Computed band gap, electron affinity and ionisation energy for films with (010) faces

Here we summarize PBE0@PBE calculations in GPAW of the band gap, electron affinity and ionisation energy for 14 films with (010) faces. Structure relaxation had been done separately, with PBEsol.

```
crystal	crystal structure	film	band gap (eV)	electron affinity (eV)	ionisation energy (eV)
AlHO2(010)	Pnma	7.1 Å	6.44	1.865	8.306
ZrHfO4(010)	Pc	15.1 Å	6.06	2.561	8.624
LaSbO4(010)	Pbcn	12.9 Å	5.17	1.722	6.894
Zn2SeS(010)	Cm	9.7 Å	4.07	2.917	6.986
CsGaSe3(010)	P2_1/c	12.8 Å	3.60	1.748	5.351
AlGa2AsP2(010)	Imm2	3.9 Å	3.39	2.924	6.310
AlGa2N3(010)	Immm	8.3 Å	2.81	2.832	5.643
ZnCd3HgTe5(010)	Cm	6.8 Å	2.79	3.182	5.976
Rb2S(010)	Pnma	5.0 Å	2.65	0.644	3.293
SnS(010)	Pnma	4.0 Å	2.53	3.409	5.936
ZrS2(010)	P2_1/c	6.3 Å	2.49	2.711	5.204
Al2GaIn3N6(010)	Cm	5.0 Å	2.26	4.016	6.278
Al2GaBSb2As2(010)	Cm	10.0 Å	1.91	3.822	5.731
Al6Sb3AsP2(010)	Cm	18.6 Å	1.58	3.833	5.417
```

As a rule, the band gap is larger where the ionisation energy is higher, with some exceptions. One exception is Al2GaIn3N6(010), with an ionisation energy of 6.278 eV and a band gap of 2.26 eV, compared with CsGaSe3(010), with an ionisation energy of 5.351 eV and a band gap of 3.60 eV. Its ionisation energy is higher, but its band gap is smaller.